Calculations with rVV10 in the unnamed plane-wave code were made for 7 crystals that contain hafnium, and the mean nearest-neighbour distance and density of states near the Fermi level obtained from them are listed below.

\begin{tabular}{lrr}
\hline
crystal & mean nearest-neighbour distance (Å) & DOS within 0.2 eV of the Fermi level (states/eV per atom) \\
\hline
HfTiIr2Si4 (Pm) & 2.443 & 0.6 \\
Sr2HfNbO6 (P4/mmm) & 2.221 & 0.3 \\
HfTeSe (C2/m) & 2.773 & 0.1 \\
HfSiSnC (R3m) & 2.237 & 0.6 \\
HfPdTe4 (P2/m) & 2.830 & 0.5 \\
Hf2TeS3 (P3m1) & 2.644 & 0.4 \\
HfCdCu2O4 (P4mm) & 2.120 & 0.2 \\
\hline
\end{tabular}

The largest mean nearest-neighbour distance in the table was that of HfPdTe4, 2.830 Å, and the smallest was that of HfCdCu2O4, 2.120 Å. No clear relation between the density of states near the Fermi level and the mean nearest-neighbour distance appeared in this table.